## Calculated net spin moments per atom for crystals that contain cobalt

Net spin moments per atom of 15 crystals that contain cobalt, from AM05 calculations in SIESTA. Structures were relaxed beforehand with PBE. Mean atomic mass comes from the formula alone.

```
crystal                 net moment per atom (μB)  mean atomic mass (u)
BeCo2O3 (Imm2)                             0.000                 29.15
LiCo7O8 (R-3m)                             0.186                 34.22
Al2CoCu (R3m)                              0.239                 44.11
Fe2CoNi (P4/mmm)                           2.001                 57.33
Co3Cu (Cu3Au type)                         1.300                 60.09
CoCu (P4/mmm)                              0.862                 61.24
MnCo2Ge (Heusler)                          1.249                 61.36
Co3Cu5 (P-6m2)                             0.613                 61.82
CoNi3Cu8 (Pm-3m)                           0.106                 61.95
TiAl2Co2W (C222_1)                         0.000                 67.26
TiAl2Co2W (P-4m2)                          0.000                 67.26
CoCu2Se3 (P-6m2)                           0.315                 70.49
CoRh (R-3m)                                1.129                 80.92
MnFeCo2Ni2Pt2 (P4/mmm)                     1.369                 92.02
In2CoAu6Pd (P3m1)                          0.174                157.68
```

Mean net spin moment per atom: 0.080 μB for the 3 crystals that contain aluminium, 0.775 μB for the rest. Between net spin moment per atom and mean atomic mass there is no clear trend in these data.